For 12 crystals of space group I-42d, I calculated the formation energy, refractive index, band gap and minimum optical phonon frequency with PBE, using VASP. The values are collected below.

```
crystal,formation energy (eV/atom),long-wavelength refractive index,band gap (eV),min. optical phonon at Γ (cm⁻¹)
SiO2,-2.813,1.48,5.71,123.37
LiAgF2,-1.938,1.67,1.33,26.00
MgSiN2,-1.157,2.11,3.47,290.55
BeSiN2,-1.225,2.14,3.56,436.22
Si2GeN4,-0.663,2.25,3.11,201.38
MgHfN2,-1.315,2.39,2.50,157.74
AlAgS2,-0.764,2.41,1.88,37.06
ZnBeSe2,-0.739,2.57,2.41,85.21
MgCdTe2,-0.666,2.61,1.45,42.41
Hf2GeN4,-1.023,2.73,1.72,71.58
MgSiP2,-0.440,2.93,1.37,122.00
MgGeP2,-0.326,3.09,1.49,105.96
```

On the whole, the formation energy follows the refractive index: where the refractive index is higher, the formation energy is usually higher too. Compare Hf2GeN4 with Si2GeN4. The refractive index is 2.73 for Hf2GeN4 and 2.25 for Si2GeN4, so it is higher for Hf2GeN4, yet the formation energy of Hf2GeN4, -1.023 eV/atom, is lower than the -0.663 eV/atom of Si2GeN4. MgHfN2 and MgSiN2 form a further exception: MgHfN2 has the higher refractive index (2.39 against 2.11), yet its formation energy of -1.315 eV/atom is lower than the -1.157 eV/atom of MgSiN2. At the upper end of the formation energy values is MgGeP2 with -0.326 eV/atom. At the lower end is SiO2 with -2.813 eV/atom.